Computed density and band gap across crystals of three elements

For 10 crystals of three elements, we calculated the density and band gap with PBEsol as implemented in VASP. The mean atomic mass in the table is not a result of the calculations. It follows directly from the chemical formula.

| crystal | structure | density (g/cm³) | mean atomic mass (u) | band gap (eV) |
|---|---|---|---|---|
| MgGeO3 | R-3 | 4.9 | 29.0 | 3.92 |
| ScGa3O6 | R32 | 5.7 | 35.0 | 3.36 |
| Hf3N2O3 | Cmcm | 9.3 | 76.4 | 3.25 |
| HfGe5N8 | R-3m | 7.3 | 46.7 | 0.98 |
| Ga3In2N5 | R3m | 6.5 | 50.9 | 0.17 |
| WSO | Cmmm | 9.1 | 77.3 | 0.00 |
| MoBC | P-6m2 | 7.8 | 39.6 | 0.00 |
| Hf4BN3 | Pm-3m | 13.5 | 95.8 | 0.00 |
| NiIrSi2 | Pmm2 | 10.3 | 76.8 | 0.00 |
| Ge3SnSe4 | Pm-3m | 5.9 | 81.6 | 0.00 |

Crystals with a larger band gap tend to have a lower mean atomic mass. A departure from this pattern appears for Hf3N2O3 and MoBC. The band gap is larger for Hf3N2O3 (3.25 eV) than for MoBC (0.00 eV), yet the mean atomic mass is higher for Hf3N2O3 (76.4 u) than for MoBC (39.6 u). For the 4 crystals that contain oxygen, the mean band gap is 2.63 eV. The remaining crystals average 0.19 eV.

PBEsol usually gives band gaps that are smaller than those measured.